This table holds calculated volume per atom, effective electron mass and formation energy for 9 crystals that contain antimony. The method was PBE, and the unnamed program. Mean atomic masses follow from the formulas alone and are not part of the computed results.

```
crystal             volume per atom (Å³)  electron mass (mₑ)  formation energy (eV/atom)  mean atomic mass (u)
KSbS2 (R-3m)                      26.646               0.248                     -0.6987                  56.2
Al5BiSb4 (I-4m2)                  30.738               0.056                     -0.1226                  83.1
B6Sb (R-3m)                       10.391               0.219                      0.0275                  26.7
Al2SbAs (P-4m2)                   26.701               0.111                     -0.2988                  62.7
La2BeSb2Te (P-6m2)                39.104               0.576                     -0.6115                 109.7
Sr4AlSbO8 (C2/m)                  14.045               0.481                     -2.5639                  44.8
LiSbSe2 (Pmmn)                    23.712               0.050                     -0.6335                  71.7
Al5Sb2As2P (Cm)                   25.364               0.368                     -0.3587                  55.9
AlGaSb4N6 (Cm)                    19.798               1.248                      0.1295                  55.6
```

A higher mean atomic mass mostly goes together with a larger volume per atom in this table. Against the tendency, LiSbSe2 shows a higher mean atomic mass than KSbS2 (71.7 u against 56.2 u) together with a smaller volume per atom (23.712 Å³ against 26.646 Å³). The volume per atom ranges from 10.391 Å³ for B6Sb to 39.104 Å³ for La2BeSb2Te.